Crystals that contain oxygen and their density and mean nearest-neighbour distance

For 12 crystals that contain oxygen, the density and mean nearest-neighbour distance were obtained from PET-OMat-S calculations carried out with UPET, and the results are collected in the following table.

```
crystal            density (g/cm³)  mean nearest-neighbour distance (Å)
AlPO4 (P3_221)                2.46                               1.5744
NdPO4 (P6_222)                4.18                               1.6985
Si3GeO8 (C2/m)                4.67                               1.7863
WSnO5 (Amm2)                  6.23                               1.9248
BaTiO3 (I4/m)                 4.87                               1.9914
TiNbO4 (Cmmm)                 4.93                               2.0037
CaHfMoO6 (P312)               5.54                               2.0057
Cr2CuO4 (spinel)              5.09                               2.0109
VCrO3 (R32)                   4.75                               2.0199
InSnO4 (I-4m2)                5.46                               2.0904
KLaTi2O6 (P4/mmm)             5.03                               2.1159
TiVPb2O6 (P4/mmm)             8.17                               2.1283
```

The mean nearest-neighbour distance is largest for TiVPb2O6, with 2.1283 Å, and smallest for AlPO4, with 1.5744 Å. As a rule, those crystals whose mean nearest-neighbour distance is larger also have a density that is higher. An exception is VCrO3 compared with WSnO5. Its mean nearest-neighbour distance is larger: 2.0199 Å versus 1.9248 Å. Its density is lower: 4.75 g/cm³ versus 6.23 g/cm³. KLaTi2O6 and TiVPb2O6 have nearly the same mean nearest-neighbour distance, 2.1159 Å and 2.1283 Å, yet their densities differ clearly, at 5.03 g/cm³ and 8.17 g/cm³.